### Table of calculated density, volume per atom and formation energy: crystals of space group C2/m that contain phosphorus

This memo collects calculated density, volume per atom and formation energy for 7 crystals of space group C2/m that contain phosphorus. The calculations were run with PBE in CP2K 2026.2.

| crystal | density (g/cm³) | volume per atom (Å³) | formation energy (eV/atom) |
|---|---|---|---|
| TaAsP | 9.2 | 17.276 | −0.59 |
| TaP2 | 8.4 | 16.033 | −0.73 |
| CaHfPd4P4 | 7.5 | 17.020 | −0.72 |
| TaNb3P4 | 7.4 | 16.402 | −0.62 |
| NbP2 | 5.3 | 16.152 | −0.74 |
| VP2 | 4.5 | 13.760 | −0.65 |
| Li2P3 | 1.8 | 19.243 | −0.37 |

The formation energy and the volume per atom mostly move in the same direction. A crystal with a higher formation energy usually also has a larger volume per atom. One exception: VP2 has a higher formation energy than NbP2 (−0.65 eV/atom against −0.74 eV/atom), while the volume per atom of VP2 is smaller (13.760 Å³ against 16.152 Å³). The series VP2 13.760 Å³, NbP2 16.152 Å³, TaP2 16.033 Å³ replaces one element by the next one down its group. The volume per atom does not change in a single direction along it.